# Point defects in crystals that contain sulfur: change in volume per atom and distance to the site's neighbours

This page collects the calculated change in volume per atom and distance to the site's neighbours of 12 point defects in crystals that contain sulfur, obtained with PET-OMat-S in UPET.

| crystal | crystal structure | defect | change in volume (%) | mean distance to neighbours (Å) |
|---|---|---|---|---|
| Hf2SN2 | P-3m1 | 16.7% C | 1.3 | 2.155 |
| Zn5Se2S3 | R3m | 11.1% P | 0.9 | 2.311 |
| Cu3SbS4 | I-42m | Cd-doped, cell of 32 atoms | 2.8 | 2.542 |
| Cu2ZnSnS4 | I-4 | B-doped, cell of 32 atoms | -5.1 | 1.985 |
| MgIn4CdS8 | F-43m | 12.5% Zn | -1.2 | 2.570 |
| Zn5SeS4 | I-4 | Hg-doped, cell of 30 atoms | 1.9 | 2.562 |
| BaLaAlS4 | P2_1/m | Si-doped, cell of 28 atoms | -0.4 | 2.134 |
| PbS | rock salt | 25% In | -2.9 | 2.973 |
| GaInS3 | Cm | 25% Cd | 2.7 | 2.698 |
| Cd2HgSeS2 | P3m1 | Cu-doped, cell of 24 atoms | -3.1 | 2.361 |
| ZnS | wurtzite | 5.56% Ga | -0.1 | 2.335 |
| Cd5Se4S | R3m | 6.67% Al | -0.9 | 2.424 |

At 2.973 Å, the distance to the site's neighbours of PbS with 25% In is the largest in the table. At 1.985 Å, that of B-doped Cu2ZnSnS4 is the smallest. No clear trend connects distance to the site's neighbours with change in volume per atom in this table.